### Point defects in crystals that contain phosphorus: defect formation energy and maximum shift of a host atom

For each of 15 point defects in crystals that contain phosphorus, the table gives defect formation energy and maximum shift of a host atom. These are PET-OMat-S+D3(BJ) results obtained with UPET.

```
crystal	crystal structure	defect	defect formation energy (eV)	max. shift of a host atom (Å)
BP	I-4m2	P vacancy, +1.6% biaxial strain in the (001) plane, cell of 31 atoms	6.064	0.10
AlP	zinc blende	Al vacancy, cell of 31 atoms	5.410	0.14
Ga3InP4	R3m	Ga vacancy (site 3 of 3), cell of 31 atoms	4.262	0.30
PtP2	Pa-3	P vacancy, cell of 23 atoms	3.685	0.22
Mg2ZnAsP	P3m1	P vacancy, cell of 29 atoms	2.506	0.33
AlGa2P3	P3m1	P-on-Ga antisite (site 1 of 2), cell of 24 atoms	2.405	0.16
AlGa2In2P5	R3m	P-on-Ga antisite (site 1 of 2), cell of 30 atoms	2.357	0.20
GaIn5P6	P3m1	In interstitial, cell of 37 atoms	2.233	2.70
In4AsP3	P-43m	P vacancy, cell of 31 atoms	2.142	0.49
KCd4P3	R-3m	K vacancy, −3% biaxial strain in the (0001) plane, cell of 31 atoms	2.126	0.16
In2SbP	P3m1	P vacancy, cell of 35 atoms	1.681	1.43
Al2GaAs2P	Pm	H interstitial, cell of 25 atoms	1.320	0.50
GaIn2P3	Imm2	In-on-Ga antisite, cell of 30 atoms	0.437	0.16
TaNbP2	Imm2	Nb-on-Ta antisite, −2% biaxial strain in the (001) plane, cell of 36 atoms	-0.097	0.00
AlGa4In3P8	Pm	Ga-on-In antisite (site 1 of 3), cell of 32 atoms	-0.477	0.14
```

Of the crystals listed, the In interstitial in GaIn5P6 has the largest maximum shift of a host atom and the Nb-on-Ta antisite in TaNbP2 the smallest. Maximum shift of a host atom and defect formation energy show no clear relation in this table. Defect energies are for neutral defects, with atoms exchanged with the pure elements.